For 10 crystals of four elements, the table gives the effective hole mass and formation energy. These are calculated values, obtained with PBEsol in GPAW 26.7.0. The mean atomic mass column is derived from the formula and is not a computed property.

| crystal | structure | hole mass (mₑ) | mean atomic mass (u) | formation energy (eV/atom) |
|---|---|---|---|---|
| CsLuSeS | P2/m | 0.412 | 105 | -1.76 |
| Cs2NaTaS4 | Fddd | 2.660 | 75 | -1.24 |
| AlGa3InAs5 | C2 | 0.076 | 73 | -0.30 |
| LaAl2BiO6 | P4/mmm | 1.145 | 50 | -2.73 |
| Sr3ZrSn2O9 | Cmmm | 1.137 | 49 | -2.65 |
| LaY5Nb2O14 | C2/m | 1.984 | 45 | -3.44 |
| LuScB2S6 | R-3 | 0.564 | 43 | -1.13 |
| NaLi3Ga4S8 | P-4 | 0.599 | 36 | -1.00 |
| Be2GaCuS4 | I-42m | 0.544 | 35 | -0.84 |
| MgAlNO | Pmc2_1 | 1.428 | 20 | -1.97 |

Looking down the table, you will see that a lower formation energy mostly comes with a larger effective hole mass, although not in every case. Compare Cs2NaTaS4 with LaAl2BiO6. The effective hole mass is 2.660 mₑ for Cs2NaTaS4 and 1.145 mₑ for LaAl2BiO6, so Cs2NaTaS4 has the larger effective hole mass. Even so, its formation energy is higher: -1.24 eV/atom against -2.73 eV/atom.